# Calculated ionisation energy and band gap of films with (10-10) faces

This table covers 14 films with (10-10) faces. The columns give ionisation energy and band gap, calculated with PBEsol in Quantum ESPRESSO.

| crystal | crystal structure | film | ionisation energy (eV) | band gap (eV) |
|---|---|---|---|---|
| BaCa2F6(10-10) | P-3m1 | 10.5 Å | 6.93 | 5.740 |
| Li2HCl(10-10) | R-3m | 5.8 Å | 5.52 | 3.805 |
| GaF3(10-10) | R-3c | 5.7 Å | 9.75 | 3.734 |
| ScAl2GaO6(10-10) | P-3m1 | 8.2 Å | 6.23 | 2.442 |
| Ga5InN6(10-10) | P31m | 9.7 Å | 6.03 | 1.486 |
| ScGa2N3(10-10) | – | 8 Å, Sc at the surface | 3.67 | 1.470 |
| ZnTe(10-10) | P6_3mc | 7.4 Å | 5.19 | 1.438 |
| Ge(10-10) | P6_3/mmc | 3.5 Å, H-capped | 4.81 | 1.399 |
| CdTe(10-10) | wurtzite | 7.9 Å | 5.29 | 1.375 |
| CdPbS2(10-10) | R-3m | 5.8 Å | 5.07 | 1.065 |
| Ga3AsP2(10-10) | – | 10 Å, As at the surface | 4.76 | 0.908 |
| InP(10-10) | wurtzite | 14.4 Å | 5.15 | 0.907 |
| NaS(10-10) | P-62m | 17.6 Å | 3.68 | 0.231 |
| TaSiC2(10-10) | P6_3mc | 5.5 Å | 5.18 | 0.174 |

Crystals with a higher ionisation energy mostly have a larger band gap as well. TaSiC2(10-10) and ScGa2N3(10-10) break the trend. The ionisation energy is higher for TaSiC2(10-10) (5.18 eV) than for ScGa2N3(10-10) (3.67 eV). The band gap is smaller for TaSiC2(10-10) (0.174 eV) than for ScGa2N3(10-10) (1.470 eV). The ionisation energy is highest for GaF3(10-10) (9.75 eV) and lowest for ScGa2N3(10-10) (3.67 eV).